Results of a calculation of outward shift of the neighbours, defect formation energy and maximum shift of a host atom for point defects in crystals that contain phosphorus

For this numerical experiment the outward shift of the neighbours, defect formation energy and maximum shift of a host atom of 16 point defects in crystals that contain phosphorus were calculated with LDA, using GPAW 26.7.0, and the results are collected in the following table.

```
crystal      crystal structure                                                      defect  mean outward shift of neighbours (Å)  defect formation energy (eV)  max. shift of a host atom (Å)
Al6As5P                     Cm                  As vacancy (site 3 of 5), cell of 23 atoms                                -0.185                         3.721                          0.510
TaWMo3P5                  P3m1                  Mo vacancy (site 1 of 3), cell of 29 atoms                                -0.086                         2.600                          0.090
Ba2PCl                    R-3m                          Cl-on-P antisite, cell of 28 atoms                                 0.114                        -1.926                          0.114
Al3As2P                  I-4m2                                 P vacancy, cell of 29 atoms                                -0.202                         4.326                          0.221
K3P                   P6_3/mmc                  K vacancy (11-fold site), cell of 23 atoms                                -0.128                         0.974                          0.431
GaAlP2                      Cm           Al-on-Ga antisite (site 2 of 2), cell of 32 atoms                                -0.006                        -0.460                          0.010
Ga5As4P                    R3m            P-on-As antisite (site 4 of 4), cell of 30 atoms                                -0.058                        -0.131                          0.059
CdSiP2                    P3m1  Cd-on-P antisite (next to 1 Cd and 3 Si), cell of 36 atoms                                 0.184                         1.049                          0.363
Al2GaP3                   P3m1                  P vacancy (next to 4 Al), cell of 23 atoms                                -0.173                         3.976                          0.385
K5AuAsP                 P6_3mc                                Au vacancy, cell of 31 atoms                                -0.210                         2.248                          0.211
AlInAsP                   Pmm2                                In vacancy, cell of 31 atoms                                -0.314                         3.800                          0.532
GaP                       R-3m                                 P vacancy, cell of 27 atoms                                -0.287                         2.057                          0.483
ZnSiAsP                    R3m                         As-on-Zn antisite, cell of 28 atoms                                 0.111                         1.996                          0.248
Al2Ga4As3P3               P3m1            P-on-As antisite (site 3 of 3), cell of 36 atoms                                -0.060                        -0.174                          0.065
Al4Ga2As3P3                 Pm           Ga-on-Al antisite (site 1 of 4), cell of 24 atoms                                 0.006                         0.399                          0.010
Al2AsP                   P-4m2                                 P vacancy, cell of 63 atoms                                -0.188                         4.267                          0.206
```

At the upper end of the defect formation energy values stands the P vacancy in Al3As2P with 4.326 eV, and at the lower end stands the Cl-on-P antisite in Ba2PCl with -1.926 eV. The outward shift of the neighbours and the defect formation energy broadly move in opposite directions, so that crystals whose outward shift of the neighbours is larger usually have a lower defect formation energy. Not all crystals follow the trend, as the P vacancy in Al2GaP3 and the P vacancy in GaP show. The outward shift of the neighbours is larger for the P vacancy in Al2GaP3 (-0.173 Å versus -0.287 Å), but the defect formation energy of the P vacancy in Al2GaP3, 3.976 eV, is higher than that of the P vacancy in GaP, 2.057 eV. A second departure from this tendency appears for the Cd-on-P antisite in CdSiP2 and the Al-on-Ga antisite in GaAlP2: although the Cd-on-P antisite in CdSiP2 has the larger outward shift of the neighbours (0.184 Å against -0.006 Å), its defect formation energy of 1.049 eV is higher than the -0.460 eV found for the Al-on-Ga antisite in GaAlP2.